**Band gap and effective hole mass of crystals of three elements**

We calculated the band gap and effective hole mass of 9 crystals of three elements with PBE+D3, running the calculations in VASP. The table gathers the results. Before these calculations, the crystal structures had been relaxed with a different method, PBE+D3(BJ). Note the difference in origin: the mean atomic mass follows from the formula, not from the calculations.

```
crystal	structure	band gap (eV)	mean atomic mass (u)	hole mass (mₑ)
MgZnBr4	P2/m	3.307	68.2	1.14
Sb3As5O12	P1	3.227	46.6	2.86
CaMg2I6	C2/m	3.454	94.5	0.64
Sb3AsO6	P2_1	2.909	53.6	1.41
In4Se3S	P3m1	0.397	91.0	0.14
GaInS2	P-6m2	1.040	62.2	0.35
MgCdCl4	C2/m	3.934	46.4	1.48
Sb4Te3S3	Cm	0.517	96.6	0.25
In3Se2S	Cm	0.468	89.1	0.16
```

In this table, effective hole mass and band gap tend to move in the same direction, with a larger effective hole mass in most cases pairing with a larger band gap. Sb3As5O12 and CaMg2I6 run against this tendency. Sb3As5O12 has the larger effective hole mass of the two (2.86 mₑ and 0.64 mₑ), while its band gap is smaller (3.227 eV and 3.454 eV). Of all the crystals listed, Sb3As5O12 has the largest effective hole mass and In4Se3S the smallest effective hole mass, with 2.86 mₑ and 0.14 mₑ.